Calculated band gaps of crystals of space group R3m

I used VASP 6.6.1 with SCAN to calculate the band gaps of 8 crystals of space group R3m, and the table lists the results. The geometry of each crystal comes from a prior relaxation with PBE. The column of mean atomic masses is derived from the formulas alone.

| crystal | mean atomic mass (u) | band gap (eV) |
|---|---|---|
| GeTe | 100.11 | 0.548 |
| B2SbN | 39.35 | 0.000 |
| GaIn3BN5 | 49.50 | 0.350 |
| GaInN2 | 53.14 | 0.322 |
| CsLaNF | 76.21 | 1.685 |
| GaAl3As4 | 56.29 | 1.340 |
| CoAuSe2 | 103.46 | 0.000 |
| CuBiTe2 | 131.93 | 0.000 |

In this table, the band gap and the mean atomic mass show no clear relation to each other.